Table of elastic constant C44, bulk modulus, mean nearest-neighbour distance and elastic constant C11 for elemental crystals

The elastic constant C44, bulk modulus, mean nearest-neighbour distance and elastic constant C11 given here for 15 elemental crystals are calculated values, obtained with SevenNet-l3i5 in SevenNet 0.13.0.

```
crystal     C44 (GPa)  bulk modulus (GPa)  mean nearest-neighbour distance (Å)  C11 (GPa)
Y (hcp)            15                  40                                 3.55      55.60
Bi (Pm-3m)          5                  50                                 3.28      93.39
Th (fcc)           22                  57                                 3.57      82.12
Sc (hcp)           38                  58                                 3.23      94.70
Al (hcp)           14                  74                                 2.83     116.10
Al (fcc)           16                  76                                 2.86     103.62
Ti (fcc)           16                 111                                 2.90     114.41
Fe (fcc)          174                 123                                 2.47     139.47
Au (fcc)            9                 139                                 2.95     154.16
Pd (hcp)           39                 164                                 2.79     242.89
Cr (bcc)          107                 256                                 2.47     342.60
Mo (bcc)           17                 272                                 2.75     376.15
Tc (hcp)           52                 292                                 2.73     360.74
Ir (fcc)          163                 354                                 2.74     461.58
Re (fcc)          126                 368                                 2.78     455.14
```

A general tendency is observed for the bulk modulus and the elastic constant C11 to rise together. An exception is formed by Th and Bi: Th has the higher bulk modulus (57 GPa against 50 GPa), yet its elastic constant C11 is lower (82.12 GPa against 93.39 GPa). Values of elastic constant C11 extend from 55.60 GPa, calculated for Y, up to 461.58 GPa, calculated for Ir.